## Overview of mean nearest-neighbour distance and density in crystals that contain vanadium

For 19 crystals that contain vanadium, we calculated the mean nearest-neighbour distance and density with PBE in VASP, and the results are collected below.

```json
[
  {"crystal": "TaVO5 (Pm)", "mean nearest-neighbour distance (Å)": 1.83, "density (g/cm³)": 5.7},
  {"crystal": "HfV2H4 (I4_1/a)", "mean nearest-neighbour distance (Å)": 1.83, "density (g/cm³)": 8.2},
  {"crystal": "HfVGe2O8 (C222)", "mean nearest-neighbour distance (Å)": 1.93, "density (g/cm³)": 5.9},
  {"crystal": "V2CdO6 (Fm-3m)", "mean nearest-neighbour distance (Å)": 1.95, "density (g/cm³)": 4.9},
  {"crystal": "VN (P4/nmm)", "mean nearest-neighbour distance (Å)": 2.04, "density (g/cm³)": 6.2},
  {"crystal": "V2CN (P4/mmm)", "mean nearest-neighbour distance (Å)": 2.07, "density (g/cm³)": 6.0},
  {"crystal": "Sr2VCrO6 (Fm-3m)", "mean nearest-neighbour distance (Å)": 2.08, "density (g/cm³)": 5.4},
  {"crystal": "Sr3V2O7 (I4/mmm)", "mean nearest-neighbour distance (Å)": 2.10, "density (g/cm³)": 5.2},
  {"crystal": "VMoN2 (P-6m2)", "mean nearest-neighbour distance (Å)": 2.11, "density (g/cm³)": 7.7},
  {"crystal": "V2W3N5 (P-6m2)", "mean nearest-neighbour distance (Å)": 2.14, "density (g/cm³)": 12.4},
  {"crystal": "NbVC2 (Imma)", "mean nearest-neighbour distance (Å)": 2.15, "density (g/cm³)": 6.8},
  {"crystal": "Nb2VN3 (Cm)", "mean nearest-neighbour distance (Å)": 2.15, "density (g/cm³)": 7.5},
  {"crystal": "V2GaN (P6_3/mmc)", "mean nearest-neighbour distance (Å)": 2.18, "density (g/cm³)": 6.5},
  {"crystal": "VSi (zinc blende)", "mean nearest-neighbour distance (Å)": 2.39, "density (g/cm³)": 3.1},
  {"crystal": "VP (NiAs type)", "mean nearest-neighbour distance (Å)": 2.39, "density (g/cm³)": 5.1},
  {"crystal": "VMnAlCo (F-43m)", "mean nearest-neighbour distance (Å)": 2.48, "density (g/cm³)": 6.8},
  {"crystal": "Ti2V2PdSi3 (Pmmm)", "mean nearest-neighbour distance (Å)": 2.57, "density (g/cm³)": 5.8},
  {"crystal": "VW (CsCl type)", "mean nearest-neighbour distance (Å)": 2.67, "density (g/cm³)": 13.3},
  {"crystal": "MgSc2V2Cd (Cmmm)", "mean nearest-neighbour distance (Å)": 2.78, "density (g/cm³)": 4.7}
]
```

Across these crystals, the mean nearest-neighbour distance and the density do not appear to be related in any obvious way.